The volume per atom and formation energy of 8 crystals of space group P3m1 are listed below. They were computed with CP2K, using rev-vdW-DF2. The mean atomic mass follows directly from the formula. No calculation is needed for it.

\begin{tabular}{lrrr}
\hline
crystal & volume per atom (Å³) & mean atomic mass (u) & formation energy (eV/atom) \\
\hline
Si3C5 & 9.4 & 18.0 & 0.219 \\
HgCdTe2 & 36.7 & 142.1 & -0.228 \\
Sn4TeSe4S3 & 26.4 & 84.5 & -0.312 \\
TiSnTe4 & 31.2 & 112.8 & -0.364 \\
ZnCdTe2 & 32.9 & 108.2 & -0.391 \\
Mo4Te5S3 & 22.7 & 93.2 & -0.454 \\
HfSnTe4 & 32.9 & 134.6 & -0.463 \\
ZrSnTe4 & 33.0 & 120.1 & -0.488 \\
\hline
\end{tabular}

Most crystals with a higher mean atomic mass also have a larger volume per atom. The rule is not strict. TiSnTe4 does not fit the pattern when set beside ZnCdTe2. Its mean atomic mass is higher (112.8 u against 108.2 u). Its volume per atom is smaller (31.2 Å³ against 32.9 Å³). The volume per atom ranges from 9.4 Å³ for Si3C5 to 36.7 Å³ for HgCdTe2. Consider TiSnTe4 31.2 Å³, ZrSnTe4 33.0 Å³, HfSnTe4 32.9 Å³. Only one element changes, going down its group. The volume per atom shows no steady trend.